**Results for crystals that contain aluminium: density of states near the Fermi level and volume per atom**

In the table that follows, 11 crystals that contain aluminium are listed together with their density of states near the Fermi level and volume per atom. These values were not measured but calculated, with HSE03 in the unnamed code.

```
crystal   structure  DOS within 0.2 eV of the Fermi level (states/eV per atom)  volume per atom (Å³)
Al2Ir         P-62m                                                        0.2                 14.40
Ti2AlC     P6_3/mmc                                                        0.3                 13.72
MnAlNi2     Heusler                                                        0.3                 12.51
AlPt      CsCl type                                                        0.3                 14.42
Al2Pd         P-62m                                                        0.3                 15.10
Al2Ni         P-62m                                                        0.3                 13.26
Al3Ni2Ru      P-3m1                                                        0.4                 12.28
TiAl3Ni2      P-3m1                                                        0.4                 13.42
Al3CoNi2      P-3m1                                                        0.5                 11.58
AlWSe4         Cmmm                                                        0.5                 22.40
TiAl         P4/mmm                                                        0.6                 16.05
```

No clear relation between the density of states near the Fermi level and the volume per atom appeared in this table. Of all the crystals listed, AlWSe4 had the largest volume per atom and Al3CoNi2 the smallest. The mean volume per atom was 12.61 Å³ for the 5 crystals that contain nickel and 16.02 Å³ for the others.